### Crystals that contain tin: formation energy and Debye temperature

This table collects calculated formation energy and Debye temperature for 9 crystals that contain tin, obtained with PET-OMat-S as implemented in UPET.

| crystal | structure | formation energy (eV/atom) | elastic Debye temperature (K) |
|---|---|---|---|
| SnC | zinc blende | 0.75 | 471 |
| Mn2HgSn | Pmmm | 0.26 | 203 |
| SiGe2Sn | P-4m2 | 0.08 | 305 |
| Ni3Ag3Sn2 | Pmm2 | 0.06 | 216 |
| Co2Sn3Pb | Fmm2 | 0.05 | 264 |
| Ni3Sn2Bi2 | C2/m | -0.08 | 219 |
| Co3Mo3Si2Sn2 | Pm | -0.08 | 353 |
| PdPtSn2 | P-3m1 | -0.56 | 213 |
| Zr5Sn3 | P6_3/mcm | -0.57 | 299 |

For formation energy, the extremes are SnC with 0.75 eV/atom and Zr5Sn3 with -0.57 eV/atom. Between Debye temperature and formation energy, the table shows no evident trend.